Band gaps across crystals that contain indium

Here are 9 crystals that contain indium with their band gaps. These values come from PBE+D3 calculations run in PySCF 2.15.1. The crystal structures were relaxed beforehand with PBE+D3(BJ), not with the method used for these values. Keep in mind that the mean atomic mass comes from the formula, not from the calculations.

```
crystal            mean atomic mass (u)  band gap (eV)
Ga2In2SeS3 (P3m1)                  68.0          0.788
In2SeS (P3m1)                      85.2          0.494
InBiPCl (R3m)                      97.6          0.000
InTe (P-6m2)                      121.2          0.227
InSe (R3m)                         96.9          0.279
In2Se3 (Pnma)                      93.3          0.787
GaInSe2 (Pm)                       85.6          0.420
In2SeS (P6_3mc)                    85.2          0.532
InS (P6_3/mmc)                     73.4          0.726
```

In this set, Ga2In2SeS3 has the largest band gap, 0.788 eV, and InBiPCl the smallest, 0.000 eV. Looking down the columns, crystals with a higher mean atomic mass usually show a smaller band gap. In2Se3 and In2SeS (P3m1) go against the trend. The mean atomic mass is higher for In2Se3 (93.3 u versus 85.2 u), but the band gap of In2Se3 (0.787 eV) is larger than that of In2SeS (P3m1) (0.494 eV).